Formation energies computed for crystals of space group P3m1

This table contains calculated values of the formation energies for 15 crystals of space group P3m1. The calculations were made with PBE in GPAW. The mean atomic mass column follows directly from the formula, not from the calculations.

| crystal | mean atomic mass (u) | formation energy (eV/atom) |
|---|---|---|
| AlGa5SbAs5 | 72.7 | -0.31 |
| Al3CuAg | 50.5 | -0.05 |
| Ag2AuSn | 132.9 | 0.06 |
| Hf3Mo3CN5 | 75.4 | -0.83 |
| TaMo7N8 | 60.3 | -0.48 |
| InAgAu2Sn | 147.1 | -0.11 |
| NbW2Mo3C6 | 68.4 | -0.20 |
| MgZn7O8 | 38.1 | -1.57 |
| AlGa4In3Sb8 | 101.5 | -0.13 |
| GeSn3O8 | 46.4 | -1.26 |
| La2YTiO6 | 51.1 | -3.11 |
| Co2Ir | 103.4 | 0.04 |
| WMo7N8 | 60.5 | -0.39 |
| Li3Au5 | 125.7 | -0.22 |
| AuSbTeSe | 131.3 | -0.01 |

A tendency is seen for the mean atomic mass to be higher in crystals whose formation energy is higher. This does not hold for Al3CuAg and Hf3Mo3CN5. The formation energy of Al3CuAg is higher, -0.05 eV/atom against -0.83 eV/atom, while its mean atomic mass is lower, 50.5 u against 75.4 u. A mean formation energy of -1.98 eV/atom is found for the 3 crystals that contain oxygen, compared with -0.22 eV/atom for the rest.